## A comparison of lattice parameter b and formation energy among crystals of space group Amm2 that contain tellurium

Using r2SCAN calculations run in GPAW 26.7.0, the lattice parameter b and formation energy were determined for 6 crystals of space group Amm2 that contain tellurium. The results are shown below.

| crystal | b (Å) | formation energy (eV/atom) |
|---|---|---|
| Li6SbPTe8 | 12.005 | -0.55 |
| K6SbPTe8 | 11.919 | -0.79 |
| Rb6SbPTe8 | 11.765 | -0.79 |
| Na6SbPTe8 | 11.246 | -0.64 |
| ZnHg3TeSe2S | 8.662 | -0.34 |
| ZnCd3TeSe2S | 8.595 | -0.67 |

Neither a rising nor a falling tendency of the formation energy with the lattice parameter b can be made out in these data. Comparing ZnHg3TeSe2S with ZnCd3TeSe2S is instructive here: their lattice parameter b differs only slightly, 8.662 Å against 8.595 Å, while their formation energy is clearly different, -0.34 eV/atom against -0.67 eV/atom.